We calculated the density of states near the Fermi level and mean nearest-neighbour distance for 11 films with (100) faces, using r2SCAN in the unnamed plane-wave code, and collected the results in the table that follows.

| crystal | crystal structure | film | DOS within 0.2 eV of the Fermi level (states/eV per atom) | mean nearest-neighbour distance (Å) |
|---|---|---|---|---|
| Ti2N(100) | I4_1/amd | 6.2 Å | 0.5 | 2.022 |
| CuIr3Si2(100) | – | 8 Å, Cu at the surface | 0.6 | 2.407 |
| Nb2Mo3(100) | C2/m | 13.0 Å | 0.7 | 2.639 |
| TaCu4Ag2Sn(100) | – | 9 Å, Ta at the surface | 0.6 | 2.618 |
| Hf2Si(100) | I4/mcm | 9.8 Å | 0.6 | 2.690 |
| LaCoSi(100) | P4/nmm | 8.0 Å | 0.5 | 2.446 |
| Ta2NbW5(100) | I4/mmm | 4.5 Å | 1.2 | 2.638 |
| YNi2Si2(100) | I4/mmm | 3.9 Å | 0.7 | 2.339 |
| AuSn2(100) | Pbca | 3.5 Å | 0.4 | 2.705 |
| ZrHfN(100) | Cmmm | 3.7 Å | 0.8 | 2.193 |
| Ba6Sr4Pd5O15(100) | – | 10 Å, Sr at the surface | 0.3 | 2.197 |

In this table the density of states near the Fermi level and the mean nearest-neighbour distance don't show any clear relation to each other. Ta2NbW5(100) comes out with the highest density of states near the Fermi level in the table, 1.2 states/eV per atom, while Ba6Sr4Pd5O15(100) has the lowest, 0.3 states/eV per atom.